Table of longitudinal speed of sound, c-axis Drude plasma energy and transverse speed of sound for crystals that contain nitrogen

The table lists the longitudinal speed of sound, c-axis Drude plasma energy and transverse speed of sound of 8 crystals that contain nitrogen, calculated with PBEsol in VASP.

\begin{tabular}{lrrrr}
\hline
crystal & structure & longitudinal speed of sound (km/s) & c-axis Drude plasma energy (eV) & transverse speed of sound (km/s) \\
\hline
NbVCN & P3m1 & 8.5 & 4.58 & 4.653 \\
Nb2Cr2CN & P4mm & 8.2 & 3.36 & 4.691 \\
HfTiN2 & P-6m2 & 7.0 & 5.78 & 3.971 \\
Ta2NbN3 & P-6 & 6.8 & 3.27 & 3.927 \\
Ta2VN3 & P-6 & 6.7 & 2.81 & 3.858 \\
NbGaN2 & P3m1 & 6.5 & 3.85 & 3.086 \\
TiWN & P4/nmm & 5.9 & 2.35 & 3.083 \\
Ga2InAsN2 & P3m1 & 5.3 & 1.34 & 2.741 \\
\hline
\end{tabular}

The highest c-axis Drude plasma energy in the table belongs to HfTiN2, the lowest c-axis Drude plasma energy to Ga2InAsN2. In most cases, where the longitudinal speed of sound is higher, the c-axis Drude plasma energy is higher too. Ta2NbN3 and NbGaN2 depart from this pattern. The longitudinal speed of sound is higher for Ta2NbN3 (6.8 km/s) than for NbGaN2 (6.5 km/s), yet the c-axis Drude plasma energy of Ta2NbN3, at 3.27 eV, is lower than the 3.85 eV found for NbGaN2. Some of these crystals exist only on paper, and calculations of this kind do not reveal which of them can be made.